**Calculated effective hole mass, effective electron mass and band gap of crystals that contain aluminium**

Calculated values of the effective hole mass, effective electron mass and band gap are reported for 6 crystals that contain aluminium. Elk was used throughout, with WC as the method. The structures used here were obtained from a preceding relaxation with PBEsol.

```
crystal     structure  hole mass (mₑ)  electron mass (mₑ)  band gap (eV)
Al3AsP2          P3m1            0.31                0.32           1.23
AlAs      zinc blende            0.23                0.32           1.35
YAlN2            R-3m            0.45                0.31           0.60
ScAlGaN3         P3m1            0.68                0.46           1.31
AlInAsP          Pmm2            0.17                0.10           1.00
Al2AsP            R3m            0.28                0.31           1.26
```

In most cases, the effective electron mass is larger where the band gap is larger. A deviation is observed for AlAs compared with ScAlGaN3. Its band gap is larger (1.35 eV against 1.31 eV), but its effective electron mass (0.32 mₑ) is smaller than that of ScAlGaN3 (0.46 mₑ).

With WC, the calculated band gaps typically fall short of those obtained by measurement.